For each of 15 crystals of space group P4/mmm that contain nitrogen, the table shows the density of states near the Fermi level, density and formation energy. These are calculated values (LDA, VASP 6.6.1). With LDA, expect slightly smaller volumes than measured, and therefore slightly higher densities.

| crystal | DOS within 0.2 eV of the Fermi level (states/eV per atom) | density (g/cm³) | formation energy (eV/atom) |
|---|---|---|---|
| TiCrCN | 0.82 | 5.95 | −0.8437 |
| ZrTiN2 | 0.39 | 6.60 | −2.0986 |
| ScMn2CrN | 1.14 | 6.68 | −0.4314 |
| ZrCrN2 | 0.39 | 6.91 | −1.3048 |
| NaMn6ZnN2 | 0.98 | 7.00 | −0.1185 |
| ZrNbN2 | 0.44 | 8.03 | −1.7936 |
| Mn6ZnAgN2 | 1.01 | 8.43 | −0.2515 |
| Mn6ZnInN2 | 0.93 | 8.53 | −0.3478 |
| HfTiCN | 0.28 | 9.93 | −1.6115 |
| HfTiN2 | 0.38 | 10.31 | −2.1591 |
| TiTaCN | 0.34 | 10.56 | −1.3105 |
| TiTaN2 | 0.41 | 10.90 | −1.7751 |
| TaVCN | 0.53 | 11.12 | −0.9512 |
| TaNbCN | 0.39 | 11.76 | −1.0038 |
| TaRuCN | 0.65 | 12.66 | −0.2040 |

Ordering the crystals by rising density of states near the Fermi level puts them roughly in order of rising formation energy too. The tendency does not hold for ZrTiN2 and HfTiCN. With 0.39 states/eV per atom, ZrTiN2 has a higher density of states near the Fermi level than HfTiCN (0.28 states/eV per atom), while its formation energy, −2.0986 eV/atom, is lower than that of HfTiCN (−1.6115 eV/atom). Of all entries, NaMn6ZnN2 has the highest formation energy (−0.1185 eV/atom) and HfTiN2 the lowest formation energy (−2.1591 eV/atom).